The ionisation energy, minimum direct gap and surface energy of 13 films with (010) faces that contain phosphorus follow. They were calculated with the unnamed plane-wave code, using r2SCAN.

```
crystal          crystal structure    film  ionisation energy (eV)  minimum direct gap (eV)  surface energy (J/m²)
Ba3P4(010)                    Fdd2  13.8 Å                     2.8                      0.7                    0.5
La5As4P(010)                  Immm   9.1 Å                     3.8                      0.1                    0.6
In5AsP3N(010)                 Imm2   6.1 Å                     4.9                      0.3                    0.8
Nb2AsP(010)                   Imm2   3.4 Å                     5.0                      0.2                    1.9
In3AsP2(010)                  Imm2  12.6 Å                     5.3                      1.2                    0.7
In5Sb2AsP2(010)                 Cm   4.4 Å                     5.3                      1.8                    0.4
CoP2(010)                   P2_1/c  11.1 Å                     5.3                      0.5                    1.8
Al6SbAs3P2(010)                 Cm  18.2 Å                     5.4                      1.8                    0.8
CdPbAsP(010)                    Cc   4.3 Å                     5.4                      1.3                    0.5
OsP2(010)                     Pnnm  14.7 Å                     5.6                      0.8                    2.0
AlGa3P2N2(010)                  Cm   7.0 Å                     5.6                      2.0                    0.9
Al6As5P(010)                    Cm  12.1 Å                     5.7                      1.9                    0.9
MgGeP2(010)                 Pna2_1  12.2 Å                     5.7                      1.9                    0.7
```

AlGa3P2N2(010) has the largest minimum direct gap in the table, 2.0 eV. La5As4P(010) has the smallest minimum direct gap, 0.1 eV. In most cases a larger minimum direct gap goes with a higher ionisation energy. This is a tendency, not a law. An exception: In5Sb2AsP2(010) has a larger minimum direct gap than OsP2(010) (1.8 eV against 0.8 eV). Its ionisation energy is lower all the same (5.3 eV against 5.6 eV). Likewise, the minimum direct gap of Ba3P4(010), 0.7 eV, is larger than that of Nb2AsP(010), 0.2 eV. The ionisation energy of Ba3P4(010) is lower, however: 2.8 eV compared with 5.0 eV. The mean minimum direct gap is 1.9 eV for the 3 crystals that contain aluminium, and 0.9 eV for the rest.